Included here are 8 crystals of the CdI2 type, each with its volume per atom, lattice parameter c, density and formation energy. The calculations were carried out in MACE at the MACE-MPA-0 level.

<table>
<tr><th>crystal</th><th>volume per atom (Å³)</th><th>c (Å)</th><th>density (g/cm³)</th><th>formation energy (eV/atom)</th></tr>
<tr><td>RhIr2</td><td>14.28</td><td>6.6667</td><td>18.89</td><td>-0.01</td></tr>
<tr><td>Ni2Pt</td><td>12.87</td><td>6.2744</td><td>13.44</td><td>0.01</td></tr>
<tr><td>Hf2N</td><td>15.59</td><td>5.1821</td><td>13.17</td><td>-1.29</td></tr>
<tr><td>CoGe2</td><td>15.15</td><td>5.6076</td><td>7.46</td><td>0.06</td></tr>
<tr><td>Zr2N</td><td>16.35</td><td>5.2263</td><td>6.65</td><td>-1.24</td></tr>
<tr><td>Ti2O</td><td>12.15</td><td>4.8076</td><td>5.09</td><td>-1.89</td></tr>
<tr><td>Ti2N</td><td>12.41</td><td>4.7999</td><td>4.89</td><td>-1.34</td></tr>
<tr><td>Al2Ni</td><td>13.83</td><td>5.9817</td><td>4.51</td><td>-0.31</td></tr>
</table>

Of the crystals listed, Ti2O has the lowest formation energy (-1.89 eV/atom) and CoGe2 the highest (0.06 eV/atom). Crystals with a larger lattice parameter c generally also have a higher formation energy, although the pattern is not without exceptions. The trend does not hold for RhIr2 and CoGe2. Although RhIr2 has the larger lattice parameter c of the two (6.6667 Å versus 5.6076 Å), its formation energy of -0.01 eV/atom is lower than that of CoGe2 (0.06 eV/atom). For Ti2N -1.34 eV/atom, Zr2N -1.24 eV/atom, Hf2N -1.29 eV/atom, the formation energy changes irregularly as the changing element moves down its group. Averaged over the 3 entries that contain nitrogen, the formation energy is -1.29 eV/atom, compared with -0.43 eV/atom for the rest.